Results for crystals that contain tellurium: density, band gap and volume per atom

This table lists the density, band gap and volume per atom of 14 crystals that contain tellurium, calculated with mBEEF in VASP.

```
crystal             density (g/cm³)  band gap (eV)  volume per atom (Å³)
GaAgHg2Te4 (I-42m)              6.9          0.000                 32.59
Sc2GeTe2Se2 (R-3m)              4.4          0.000                 31.31
Sn4TeSe3 (Cmmm)                 6.1          0.000                 28.43
GeSb2Te2Se2 (R-3m)              6.6          0.000                 26.03
CdTe (R3m)                      5.6          1.141                 35.42
ZnTe (zinc blende)              5.5          1.637                 29.19
CaAl2Te4 (P-42m)                3.8          1.763                 37.64
BaNa2SiTe4 (I-42m)              4.2          1.779                 35.98
Mg2Cd3Te5 (I-4m2)               4.9          1.846                 34.72
Al2CdTe4 (P-42m)                4.8          1.912                 33.40
MgCdTe2 (Pmc2_1)                4.7          2.116                 34.58
Cs8TeSeS2 (C2/m)                3.6          2.320                 51.44
Ga2TeS2 (I4_1md)                4.1          2.624                 27.01
MgTe (R3m)                      3.7          3.433                 33.75
```

Crystals with a higher density tend to have a smaller band gap. Compare MgCdTe2 with CaAl2Te4. Although the density of MgCdTe2 is higher (4.7 g/cm³ against 3.8 g/cm³), its band gap is larger, at 2.116 eV against 1.763 eV. The 3 crystals that contain magnesium have a mean band gap of 2.465 eV, the others one of 1.198 eV.